**The maximum zone-centre phonon frequency without LO shift and mean nearest-neighbour distance of crystals of space group P3m1**

With PET-OMat-S in UPET 0.3.1, the maximum zone-centre phonon frequency without LO shift and mean nearest-neighbour distance were calculated for 14 crystals of space group P3m1. The results are listed in the table. The mean atomic mass is fixed by the formula. It is not obtained from the calculations.

| crystal | max. phonon at Γ, no LO shift (cm⁻¹) | mean atomic mass (u) | mean nearest-neighbour distance (Å) |
|---|---|---|---|
| HfSi7C8 | 887 | 29.4 | 1.9143 |
| NbWSi2C4 | 772 | 47.6 | 1.9485 |
| Sc3Ga5N8 | 676 | 37.2 | 1.9955 |
| TaRuCN | 620 | 77.0 | 2.1217 |
| NiCuSe2 | 244 | 70.0 | 2.3239 |
| Al4AsP3 | 447 | 34.5 | 2.3988 |
| ZrSi5Ge6 | 388 | 55.6 | 2.4406 |
| MgCd2HgS4 | 341 | 72.2 | 2.5364 |
| Co7Au2Sn3 | 250 | 96.9 | 2.5548 |
| GaBiAsP | 328 | 96.1 | 2.5562 |
| NiPtRu2 | 270 | 114.0 | 2.5846 |
| Hg8SeS7 | 265 | 119.3 | 2.6019 |
| ZnPb2Te2S | 217 | 127.8 | 2.7967 |
| Cs3BiSbI9 | 150 | 133.7 | 3.2925 |

In most cases, a higher maximum zone-centre phonon frequency without LO shift goes with a smaller mean nearest-neighbour distance. Exceptions may occur. Against this tendency, the mean nearest-neighbour distance of GaBiAsP (2.5562 Å) is larger than that of NiCuSe2 (2.3239 Å), although GaBiAsP has a higher maximum zone-centre phonon frequency without LO shift (328 cm⁻¹ against 244 cm⁻¹). At the top of the range in maximum zone-centre phonon frequency without LO shift stands HfSi7C8, with 887 cm⁻¹. At the bottom stands Cs3BiSbI9, with 150 cm⁻¹. A mean maximum zone-centre phonon frequency without LO shift of 760 cm⁻¹ is obtained for the 3 crystals that contain carbon. The remaining crystals give 325 cm⁻¹.